The table lists the work function and density of states near the Fermi level of 10 films that contain carbon, calculated with LDA in VASP 6.6.1. Structural relaxation preceded the calculations and was done with PBE.

| crystal | crystal structure | film | work function (eV) | DOS within 0.2 eV of the Fermi level (states/eV per atom) |
|---|---|---|---|---|
| ZrTaC2(110) | P4/mmm | 4.6 Å | 3.441 | 0.32 |
| LaC2(110) | I4/mmm | 14.0 Å | 2.777 | 0.33 |
| MoSiC2(11-20) | P6_3mc | 4.7 Å | 4.979 | 0.33 |
| NbC(001) | rock salt | 4.5 Å | 3.718 | 0.36 |
| Nb2C(11-20) | CdI2 type | 12.5 Å | 3.688 | 0.57 |
| Mo5Si2C3(11-20) | – | 7 Å, Si at the surface | 4.970 | 0.61 |
| FeBC(10-10) | P6_3mc | 9.4 Å | 4.603 | 0.63 |
| HfTiSiC(010) | Pmc2_1 | 4.8 Å | 4.414 | 0.85 |
| TiMoC(11-20) | P3m1 | 6.0 Å | 3.826 | 0.92 |
| Y2C(11-20) | R-3m | 7.2 Å | 2.954 | 0.93 |

Knowing the density of states near the Fermi level of a crystal in this table does not allow a useful estimate of its work function. MoSiC2(11-20) has the largest work function in the table (4.979 eV). The smallest work function is found for LaC2(110) (2.777 eV).